Crystals that contain platinum: formation energy, minimum optical phonon frequency and volume per atom

The following table covers 7 crystals that contain platinum and gives their formation energy, minimum optical phonon frequency and volume per atom as calculated with PBE in VASP 6.6.1.

| crystal | formation energy (eV/atom) | min. optical phonon at Γ (cm⁻¹) | volume per atom (Å³) |
|---|---|---|---|
| V6PtSi (Pm-3) | -0.4444 | 120.18 | 13.490 |
| CuPt3 (Pmmm) | -0.0616 | 65.37 | 14.848 |
| Cs2PtC2 (P-3m1) | -0.1393 | 25.11 | 30.151 |
| TiPtSi (Pnma) | -1.0125 | 73.52 | 14.981 |
| Zn2PdPt (P4/mmm) | -0.5314 | 100.95 | 14.546 |
| NiPt3S4 (Pmmm) | -0.3869 | 50.80 | 18.325 |
| CoPt3Si3Ge (Pm) | -0.5878 | 55.54 | 14.743 |

At 120.18 cm⁻¹, the minimum optical phonon frequency of V6PtSi is the highest in the set. Cs2PtC2 has the lowest, 25.11 cm⁻¹. In general, where the minimum optical phonon frequency is higher, the volume per atom is smaller. One exception is TiPtSi compared with CoPt3Si3Ge. Its minimum optical phonon frequency is higher (73.52 cm⁻¹ against 55.54 cm⁻¹), while its volume per atom is larger (14.981 Å³ against 14.743 Å³).